# Mean nearest-neighbour distance and in-plane Young's modulus for a set of single layers that contain selenium

The table below lists the mean nearest-neighbour distance and in-plane Young's modulus of 9 single layers that contain selenium, calculated with PET-MAD-S 1.6+D3(BJ) in UPET 0.3.1.

```
crystal    mean nearest-neighbour distance (Å)  in-plane Young's modulus (N/m)
ScSbTeSe2                               2.8114                            61.8
ScAsTeSe2                               2.7419                            42.5
SnSe2                                   2.7118                            58.8
Sn2Se3S                                 2.6484                            61.0
HfSeS                                   2.5840                            69.9
Bi2Se2O                                 2.5763                           158.5
PtSnSe4                                 2.5541                            65.8
Y2Se2O                                  2.5023                           189.8
SiSnSe2S2                               2.4392                            72.2
```

- With 2.8114 Å, the mean nearest-neighbour distance of ScSbTeSe2 is the largest in this table. The mean nearest-neighbour distance of SiSnSe2S2, 2.4392 Å, is the smallest.
- As a tendency, a crystal with a larger mean nearest-neighbour distance has a lower in-plane Young's modulus.
- One exception is ScSbTeSe2, whose mean nearest-neighbour distance of 2.8114 Å is larger than the 2.7118 Å of SnSe2, whilst its in-plane Young's modulus, 61.8 N/m, is higher than 58.8 N/m.